Here we collect 10 films with (11-20) faces. For each, the surface energy and mean nearest-neighbour distance were calculated with PET-OMat-S, using UPET.

<table>
<tr><th>crystal</th><th>crystal structure</th><th>film</th><th>surface energy (J/m²)</th><th>mean nearest-neighbour distance (Å)</th></tr>
<tr><td>GaSe(11-20)</td><td>NiAs type</td><td>7.7 Å</td><td>-0.1</td><td>2.59</td></tr>
<tr><td>Cd2TeSe(11-20)</td><td>P3m1</td><td>6.8 Å</td><td>0.2</td><td>2.69</td></tr>
<tr><td>AlInAsP(11-20)</td><td>R3m</td><td>16.3 Å</td><td>0.5</td><td>2.47</td></tr>
<tr><td>Si3Ge4C(11-20)</td><td>P3m1</td><td>9.4 Å</td><td>0.5</td><td>2.23</td></tr>
<tr><td>SrMoSnO6(11-20)</td><td>P312</td><td>8.0 Å</td><td>0.8</td><td>1.95</td></tr>
<tr><td>Al2AsP(11-20)</td><td>R3m</td><td>9.9 Å</td><td>0.8</td><td>2.38</td></tr>
<tr><td>Si3GeSnC3(11-20)</td><td>P3m1</td><td>5.1 Å</td><td>1.1</td><td>1.92</td></tr>
<tr><td>MgTiIn2N4(11-20)</td><td>P-6m2</td><td>5.3 Å</td><td>1.4</td><td>2.03</td></tr>
<tr><td>AlWN2(11-20)</td><td>P3m1</td><td>4.5 Å</td><td>1.7</td><td>1.87</td></tr>
<tr><td>Ta2C(11-20)</td><td>CdI2 type</td><td>6.2 Å</td><td>3.3</td><td>2.13</td></tr>
</table>

There is a general tendency for the mean nearest-neighbour distance to be smaller in crystals whose surface energy is higher. An exception appears with Ta2C(11-20) and Si3GeSnC3(11-20). The mean nearest-neighbour distance of Ta2C(11-20) is larger (2.13 Å, against 1.92 Å for Si3GeSnC3(11-20)), even though Ta2C(11-20) has the higher surface energy (3.3 J/m², against 1.1 J/m²). Among these crystals, Cd2TeSe(11-20) has the largest mean nearest-neighbour distance, at 2.69 Å, and AlWN2(11-20) the smallest mean nearest-neighbour distance, at 1.87 Å.